# Computed net spin moments per atom of crystals that contain chromium

In this experiment 9 crystals that contain chromium were calculated with r2SCAN in VASP, and their net spin moments per atom are set out below. The crystal structures had been relaxed beforehand with PBE+U. Mean atomic masses were obtained from the formulae rather than computed.

| crystal | net moment per atom (μB) | mean atomic mass (u) |
|---|---|---|
| Cr2Fe2O7 (C2/m) | 1.27 | 30 |
| Cr2CoAs2O10 (P2_1/c) | 0.07 | 32 |
| Mn2Zn2CrO8 (Pmn2_1) | 0.61 | 32 |
| Rb2Cr4O9 (P4_2/m) | 0.53 | 35 |
| BaCr4O8 (R-3) | 0.77 | 36 |
| Rb2CrO3 (Cmce) | 0.00 | 45 |
| La2Zn2CrO7 (P-42_1m) | 0.17 | 48 |
| Ba6Y2Cr4O15 (C2) | 0.00 | 54 |
| CsCrAgO3 (C2/c) | 0.00 | 57 |

On the whole, the net spin moment per atom is smaller where the mean atomic mass is higher. The tendency fails for BaCr4O8 relative to Cr2CoAs2O10: the mean atomic mass is higher for BaCr4O8 (36 u, as against 32 u), whereas the net spin moment per atom is larger (0.77 μB, as against 0.07 μB).